The table below lists the longitudinal speed of sound and density of 11 crystals of two elements, all calculated with LDA in GPAW.

| crystal | structure | longitudinal speed of sound (km/s) | density (g/cm³) |
|---|---|---|---|
| Si3Sn | R-3m | 6.17 | 3.71 |
| Be2Ge | antifluorite | 6.63 | 4.05 |
| GeS | R3m | 5.08 | 4.65 |
| SnS | rock salt | 4.56 | 5.48 |
| ZnSe | zinc blende | 4.54 | 5.58 |
| VGa | P4/mmm | 5.89 | 7.58 |
| Co2P | antifluorite | 7.53 | 7.59 |
| InN | rock salt | 6.24 | 8.81 |
| LaPd3 | Cu3Au type | 4.47 | 10.90 |
| Pd3Ru | Cu3Au type | 5.62 | 12.59 |
| TaPt | Pmma | 4.74 | 20.01 |

TaPt has the highest density in the table, at 20.01 g/cm³, and Si3Sn the lowest, at 3.71 g/cm³. In this table, longitudinal speed of sound and density show no clear connection.